Listed are 10 films with (100) faces together with their surface energy and mean nearest-neighbour distance. The numbers come from calculations with PET-MAD-S 1.6+D3(BJ), run in UPET.

| crystal | crystal structure | film | surface energy (J/m²) | mean nearest-neighbour distance (Å) |
|---|---|---|---|---|
| AlGaInSb3(100) | Imm2 | 11.1 Å | 0.7 | 2.68 |
| GaIn2As3(100) | Imm2 | 8.4 Å | 0.7 | 2.50 |
| YSc2InN4(100) | I-4m2 | 9.3 Å | 1.4 | 2.22 |
| BaSrBi(100) | Imm2 | 10.3 Å | 0.5 | 3.46 |
| Al2GaP3(100) | I-4m2 | 7.7 Å | 1.1 | 2.33 |
| YSc2Al2N5(100) | C2/m | 13.8 Å | 3.5 | 2.02 |
| Al5As3P2(100) | I-4m2 | 4.0 Å | 0.8 | 2.34 |
| Zn5TeSeS3(100) | Imm2 | 4.0 Å | 0.5 | 2.29 |
| Mg2SiSnN4(100) | I-4 | 7.1 Å | 3.4 | 1.85 |
| Al2GaAs2P(100) | Imm2 | 8.0 Å | 1.0 | 2.37 |

If you separate out the 3 crystals that contain nitrogen, their mean surface energy comes to 2.8 J/m². The remaining crystals have a mean of 0.8 J/m². By and large, the surface energy and the mean nearest-neighbour distance move in opposite directions here: where the surface energy is higher, the mean nearest-neighbour distance is usually smaller. There are exceptions, Al2GaAs2P(100) among them. Its surface energy (1.0 J/m²) is higher than that of Zn5TeSeS3(100) (0.5 J/m²), while its mean nearest-neighbour distance (2.37 Å) is larger than that of Zn5TeSeS3(100) (2.29 Å).